### Calculated values: band gap, density and mean nearest-neighbour distance of crystals that contain magnesium

We calculated the band gap, density and mean nearest-neighbour distance of 8 crystals that contain magnesium with PBE in VASP 6.6.1. The table collects the results.

```
crystal,structure,band gap (eV),density (g/cm³),mean nearest-neighbour distance (Å)
MgZnSi2O6,Pmc2_1,4.4,4.74,1.8499
Mg3Cd3Te5Se,P3m1,1.2,4.57,2.7916
Mg8ZnCdO10,P2/m,2.7,4.39,2.1310
Mg2Cd3O5,C2/m,0.4,6.35,2.1854
Mg2GeSe4,I-4,1.5,3.85,2.4664
Mg5In,P-62m,0.0,2.85,3.1729
MgS,NiAs type,3.4,2.61,2.6168
Mg3PbTe2Se2,R3m,0.6,5.56,2.8896
```

Crystals with a larger mean nearest-neighbour distance tend to have a smaller band gap. Against this tendency, Mg3Cd3Te5Se has a larger mean nearest-neighbour distance than Mg2Cd3O5 (2.7916 Å and 2.1854 Å) and still a larger band gap (1.2 eV and 0.4 eV). Mg5In has the largest mean nearest-neighbour distance in the table (3.1729 Å), and MgZnSi2O6 has the smallest mean nearest-neighbour distance (1.8499 Å).